**Calculated distance to the site's neighbours and change in volume per atom for a set of point defects in crystals that contain oxygen**

The table lists distance to the site's neighbours and change in volume per atom for 9 point defects in crystals that contain oxygen, calculated at the PET-OMat-S level with UPET.

| crystal | crystal structure | defect | mean distance to neighbours (Å) | change in volume (%) |
|---|---|---|---|---|
| ZnO | wurtzite | 25% Al | 1.86 | 5.4 |
| ScAlGa2O6 | R3 | Hg-doped, cell of 40 atoms | 2.35 | 4.9 |
| SiGeO4 | Cmmm | 25% N, +1% biaxial strain in the (001) plane | 1.88 | 2.1 |
| NbMnO4 | Cmmm | Hf-doped, cell of 24 atoms | 2.07 | 1.3 |
| AlInO3 | R32 | 12.5% Sn | 2.13 | -0.1 |
| NbO2 | I4_1/a | Ta-doped, cell of 24 atoms | 2.04 | -0.2 |
| LaFeBi2O6 | R3 | Sn-doped, cell of 40 atoms | 2.14 | -1.0 |
| Ta2O5 | C2/c | Mn-doped, cell of 28 atoms | 1.95 | -1.7 |
| PbO2 | Pa-3 | 6.25% Ge | 1.98 | -2.5 |

The distance to the site's neighbours is largest for Hg-doped ScAlGa2O6, at 2.35 Å, and smallest for ZnO with 25% Al, at 1.86 Å. Change in volume per atom and distance to the site's neighbours show no clear relation in this table.